Computed minimum direct gaps across crystals that contain aluminium

For this screening we calculated the minimum direct gaps of 9 crystals that contain aluminium using HSE06@PBE as implemented in GPAW, and the results are collected in the table. We took structures that had already been relaxed with PBEsol. Mean atomic masses are included for reference. They come from the formulas, not from the calculations.

<table>
<tr><th>crystal</th><th>minimum direct gap (eV)</th><th>mean atomic mass (u)</th></tr>
<tr><td>Al3P2N (Imm2)</td><td>1.07</td><td>26.15</td></tr>
<tr><td>InAlSb2 (I-42d)</td><td>1.21</td><td>96.33</td></tr>
<tr><td>AlBPN (Pmc2_1)</td><td>1.83</td><td>20.69</td></tr>
<tr><td>Al4GaAs5 (Imm2)</td><td>2.14</td><td>55.23</td></tr>
<tr><td>Al5InP6 (P31m)</td><td>2.95</td><td>36.30</td></tr>
<tr><td>Al2GaP3 (P3m1)</td><td>2.99</td><td>36.10</td></tr>
<tr><td>Al2PbS4 (Cccm)</td><td>3.52</td><td>55.63</td></tr>
<tr><td>LaAl2BiO6 (Imm2)</td><td>4.62</td><td>49.78</td></tr>
<tr><td>BaHfAl2O6 (Imm2)</td><td>5.70</td><td>46.58</td></tr>
</table>

The mean atomic mass does not follow the minimum direct gap in any obvious way here. The minimum direct gap spans from 1.07 eV for Al3P2N up to 5.70 eV for BaHfAl2O6. Keep in mind that these calculations say nothing about whether every crystal here can be made. Some are known only on paper.